## Computed transverse speed of sound, formation energy, minimum optical phonon frequency and volume per atom across crystals that contain niobium

What follows is a table of transverse speed of sound, formation energy, minimum optical phonon frequency and volume per atom for 12 crystals that contain niobium, computed with PET-OMAD-S in UPET 0.3.1.

\begin{tabular}{lrrrr}
\hline
crystal & transverse speed of sound (km/s) & formation energy (eV/atom) & min. optical phonon at Γ (cm⁻¹) & volume per atom (Å³) \\
\hline
NbN (WC type) & 4.7 & -1.3511 & 506.33 & 10.668 \\
Ta2Nb2V3N7 (C2/m) & 3.3 & -1.1670 & -161.69 & 9.730 \\
TiNb2C3 (Immm) & 4.7 & -0.7644 & 174.58 & 10.658 \\
HfTaNb2C2 (P3m1) & 2.5 & -0.6025 & 47.97 & 14.255 \\
NbRhGe (half-Heusler) & 3.0 & -0.5977 & 205.76 & 17.161 \\
Hf2TaNbSi4 (Pmmm) & 2.3 & -0.4292 & -36.58 & 16.313 \\
TiNbAl6 (Cmmm) & 4.7 & -0.4125 & 117.50 & 15.638 \\
NbWSi2Ge2 (Amm2) & 3.8 & -0.3354 & 95.54 & 14.622 \\
TaNbMo2 (Cmmm) & 2.3 & -0.0759 & 87.34 & 16.335 \\
NbMo3 (P2/m) & 2.8 & -0.0567 & 174.90 & 15.801 \\
ZrNbV4 (Cm) & 1.4 & 0.0222 & 88.62 & 15.274 \\
MgHf2Nb (Pmm2) & 2.0 & 0.1812 & 66.37 & 20.195 \\
\hline
\end{tabular}

The 3 crystals that contain hafnium have a mean transverse speed of sound of 2.3 km/s, the others one of 3.4 km/s. There is a tendency for transverse speed of sound and formation energy to move in opposite directions: where the transverse speed of sound is higher, the formation energy is usually lower.

An exception shows up with NbWSi2Ge2, whose transverse speed of sound of 3.8 km/s is higher than that of HfTaNb2C2 (2.5 km/s). Its formation energy, -0.3354 eV/atom, is nonetheless higher than the -0.6025 eV/atom of HfTaNb2C2. There is also a mismatch between TiNbAl6 and Ta2Nb2V3N7. With 4.7 km/s, TiNbAl6 has a higher transverse speed of sound than Ta2Nb2V3N7 at 3.3 km/s, and still the formation energy of TiNbAl6, -0.4125 eV/atom, is higher than the -1.1670 eV/atom found for Ta2Nb2V3N7. A negative entry in the phonon table is how an imaginary frequency is usually listed, and an imaginary mode means the structure is not stable in this form.